**Calculated effective electron mass, Debye temperature and elastic constant C13 of crystals that contain aluminium**

Here we collect calculated effective electron mass, Debye temperature and elastic constant C13 for 8 crystals that contain aluminium. The calculations used r2SCAN and were run in the unnamed code.

\begin{tabular}{lrrr}
\hline
crystal & electron mass (mₑ) & elastic Debye temperature (K) & C13 (GPa) \\
\hline
ZnAlSbSe (R3m) & 0.13 & 285 & 30.9 \\
AlGa2In3As6 (P3m1) & 0.04 & 291 & 31.0 \\
AlGa2As3 (I-4m2) & 0.08 & 365 & 51.9 \\
ScAlCu2O4 (P-3m1) & 0.63 & 526 & 105.2 \\
AlGaIn2O6 (R3) & 0.26 & 568 & 101.9 \\
LaScAl2O6 (P-3m1) & 2.33 & 575 & 158.9 \\
Y2AlGaO6 (R3) & 2.64 & 587 & 83.5 \\
ScAlGa2O6 (R3) & 0.39 & 687 & 124.6 \\
\hline
\end{tabular}

The Debye temperature and the elastic constant C13 tend to go together in this table: a higher Debye temperature usually comes with a higher elastic constant C13. The trend does not hold for Y2AlGaO6 and ScAlCu2O4. The Debye temperature is 587 K for Y2AlGaO6 and 526 K for ScAlCu2O4, while the elastic constant C13 is 83.5 GPa and 105.2 GPa respectively, so the elastic constant C13 of Y2AlGaO6 is lower. Looking at the Debye temperature column, the largest value is 687 K for ScAlGa2O6 and the smallest is 285 K for ZnAlSbSe. Keep in mind that these calculations say nothing about whether each crystal can be made. Some of them are known only from calculations.